We calculated the density and volume per atom of 14 crystals of two elements. The calculations used r2SCAN+D3(BJ) and were run in GPAW 26.7.0. The calculations do not give the mean atomic mass. It is derived from the formula of each crystal.

\begin{tabular}{lrrr}
\hline
crystal & density (g/cm³) & volume per atom (Å³) & mean atomic mass (u) \\
\hline
MgB2 (P6/mmm) & 2.70 & 9.4 & 15 \\
SiC (wurtzite) & 3.23 & 10.3 & 20 \\
CO2 (I-42d) & 3.24 & 7.5 & 15 \\
ZnS (wurtzite) & 4.23 & 19.1 & 49 \\
BaCu (rock salt) & 4.75 & 35.1 & 100 \\
MoS2 (P-3m1) & 4.99 & 17.8 & 53 \\
CdSe (wurtzite) & 5.60 & 28.4 & 96 \\
SnSe2 (CdI2 type) & 5.80 & 26.4 & 92 \\
GaN (wurtzite) & 6.00 & 11.6 & 42 \\
SbAs (R3m) & 6.37 & 25.6 & 98 \\
SnO2 (rutile) & 7.06 & 11.8 & 50 \\
FeGe2 (I4/mcm) & 7.74 & 14.4 & 67 \\
InPd (rock salt) & 9.32 & 19.7 & 111 \\
PtSe2 (CdI2 type) & 9.36 & 20.9 & 118 \\
\hline
\end{tabular}

The highest density belongs to PtSe2, at 9.36 g/cm³. The lowest belongs to MgB2, at 2.70 g/cm³. In general, a higher mean atomic mass goes with a higher density. An exception to the trend: BaCu has a higher mean atomic mass than SnO2 (100 u against 50 u), but a lower density (4.75 g/cm³ against 7.06 g/cm³). The atoms of BaCu are heavier than those of SnO2. Still, BaCu has the lower density. The reason is its volume per atom: 35.1 Å³ against 11.8 Å³.